Crystals that contain bromine: Young's modulus and longitudinal speed of sound

We ran r2SCAN calculations in the unnamed code on 15 crystals that contain bromine, and what you see in the table are the resulting Young's modulus and longitudinal speed of sound. Unlike the other values, the mean atomic mass doesn't come from a calculation. The formula fixes it.

| crystal | Young's modulus (GPa) | longitudinal speed of sound (km/s) | mean atomic mass (u) |
|---|---|---|---|
| Ag4Br3Cl (P-43m) | 5.86 | 2.672 | 88 |
| Au2BrCl (I4_1md) | 6.31 | 1.575 | 127 |
| Cs2SeBr6 (Fm-3m) | 17.04 | 2.207 | 92 |
| SrNiBr6 (R-3m) | 17.48 | 2.278 | 78 |
| Cs2InSbBr6 (Fm-3m) | 20.74 | 2.597 | 98 |
| CsPbBr3 (cubic perovskite) | 24.14 | 2.704 | 116 |
| RbKBr2 (P4/mmm) | 24.43 | 2.945 | 71 |
| AgBr (rock salt) | 28.24 | 3.024 | 94 |
| Cu2BrCl (P-4m2) | 29.80 | 3.730 | 61 |
| Cu4Br3Cl (P-43m) | 30.91 | 3.610 | 66 |
| CuBr (zinc blende) | 31.73 | 3.506 | 72 |
| RbSn2AsBr2 (P-6m2) | 32.04 | 3.119 | 93 |
| RbPb2AsBr2 (P-6m2) | 34.53 | 2.795 | 122 |
| LaSc2S4Br (P4/mmm) | 45.91 | 5.082 | 55 |
| CoPtBr6 (R-3) | 51.73 | 3.237 | 92 |

A crystal with a higher Young's modulus here usually also has a higher longitudinal speed of sound, though it isn't a strict rule. Against the trend, RbPb2AsBr2 has a higher Young's modulus than Cu2BrCl, 34.53 GPa against 29.80 GPa, and a longitudinal speed of sound that is lower, 2.795 km/s against 3.730 km/s. For the longitudinal speed of sound, the 3 crystals that contain copper give a mean of 3.615 km/s, and all the others a mean of 2.853 km/s. The longitudinal speed of sound spans from 1.575 km/s for Au2BrCl up to 5.082 km/s for LaSc2S4Br.